Using UPET, the elastic constant C11, density and elastic constant C13 of the 15 crystals of space group I4/mmm collected in this table were computed with PET-MAD-S 1.6.

\begin{tabular}{lrrr}
\hline
crystal & C11 (GPa) & density (g/cm³) & C13 (GPa) \\
\hline
Hf5C2N3 & 419.8 & 13.286 & 74.2 \\
Hf4RuN5 & 392.9 & 12.939 & 97.5 \\
TaPd8 & 271.0 & 12.586 & 142.1 \\
HfTi2CN2 & 452.1 & 8.191 & 107.8 \\
InCuSn & 88.3 & 7.811 & 42.6 \\
Ti2MoCN2 & 459.5 & 6.527 & 112.0 \\
Mg2Cu5 & 101.8 & 6.422 & 75.8 \\
Ti6Ta & 82.7 & 6.390 & 83.3 \\
Cd4PbS5 & 106.2 & 6.300 & 47.1 \\
Ag3Cl2F & 52.1 & 5.901 & 39.4 \\
YFe2Si2 & 249.7 & 5.786 & 88.7 \\
In2TeS2 & 27.2 & 5.774 & 54.6 \\
Al3In & 84.6 & 4.452 & 69.4 \\
Al4CuMo & 121.0 & 4.234 & 50.2 \\
Na4LiH5 & 53.6 & 1.366 & 8.1 \\
\hline
\end{tabular}

Among these crystals, Ti2MoCN2 has the highest elastic constant C11, 459.5 GPa, and In2TeS2 the lowest elastic constant C11, 27.2 GPa. There is a general tendency for the elastic constant C13 to be higher where the elastic constant C11 is higher. An exception is Al4CuMo: its elastic constant C11 (121.0 GPa) is higher than that of Ti6Ta (82.7 GPa), yet its elastic constant C13, 50.2 GPa, is lower than that of Ti6Ta (83.3 GPa). Averaged over the 4 entries that contain nitrogen, the elastic constant C11 is 431.1 GPa, whereas the remaining crystals average 112.6 GPa.